Calculations with PBEsol in Quantum ESPRESSO supply the work function and surface energy of 11 films with (010) faces, and the table collects the results.

| crystal | crystal structure | film | work function (eV) | surface energy (J/m²) |
|---|---|---|---|---|
| BaSr(010) | Cmmm | 6.7 Å | 2.5 | 0.379 |
| Ti2NbCN2(010) | Imm2 | 8.6 Å | 3.1 | 1.665 |
| TiSi(010) | Cmmm | 12.4 Å | 3.7 | 1.375 |
| ZrHfMo2C4(010) | C2/m | 6.3 Å | 3.8 | 3.077 |
| ZrTiSi4(010) | Amm2 | 5.4 Å | 4.4 | 2.245 |
| NiPdSi2(010) | Pmmn | 4.9 Å | 4.5 | 1.590 |
| TaNbSb2(010) | Imm2 | 11.1 Å | 4.6 | 1.940 |
| VW2CN2(010) | Amm2 | 8.5 Å | 4.6 | 3.031 |
| NiPtGe2(010) | Pmc2_1 | 11.9 Å | 4.8 | 1.910 |
| Pd3P(010) | Pnma | 7.4 Å | 4.8 | 1.507 |
| Pd7Se2(010) | P2_1/c | 10.7 Å | 4.9 | 1.285 |

The two ends of the table in surface energy are ZrHfMo2C4(010), with 3.077 J/m², and BaSr(010), with 0.379 J/m², the former having the highest surface energy and the latter the lowest surface energy. In this table, the surface energy and the work function show no clear relation to each other. Among the crystals in the table, 3 contain carbon. Their mean surface energy is 2.591 J/m², whereas the mean for the others is 1.529 J/m².